**A table of minimum direct gap, ionisation energy and electron affinity for films with (110) faces**

For 9 films with (110) faces, the minimum direct gap, ionisation energy and electron affinity were calculated with revPBE using SIESTA, and the results are given below. The calculations used crystal structures that had been relaxed beforehand with PBEsol.

| crystal | crystal structure | film | minimum direct gap (eV) | ionisation energy (eV) | electron affinity (eV) |
|---|---|---|---|---|---|
| Lu2Si2O7(110) | C2/m | 10.6 Å | 4.410 | 6.35 | 1.9 |
| ScN(110) | – | 10 Å, Sc at the surface | 0.805 | 2.81 | 2.4 |
| Sc4InN5(110) | C2/m | 12.1 Å | 0.974 | 3.41 | 2.4 |
| ScInN2(110) | P4/mmm | 4.6 Å | 0.638 | 3.55 | 3.4 |
| GaP(110) | zinc blende | 3.8 Å | 2.188 | 5.42 | 3.5 |
| BN(110) | – | 8 Å, B at the surface | 3.069 | 6.45 | 4.0 |
| InAs(110) | zinc blende | 17.2 Å | 0.629 | 4.70 | 4.1 |
| CdGeP2(110) | I-42d | 4.0 Å | 1.305 | 5.41 | 4.1 |
| InSb(110) | zinc blende | 6.9 Å | 0.894 | 4.37 | 4.1 |

Lu2Si2O7(110) has the largest minimum direct gap in the table, 4.410 eV, and InAs(110) has the smallest, 0.629 eV. The minimum direct gap and the ionisation energy tend to rise together: a larger minimum direct gap usually goes with a higher ionisation energy. Compared with InAs(110), Sc4InN5(110) has a larger minimum direct gap (0.974 eV against 0.629 eV) but a lower ionisation energy (3.41 eV against 4.70 eV), which runs against the trend.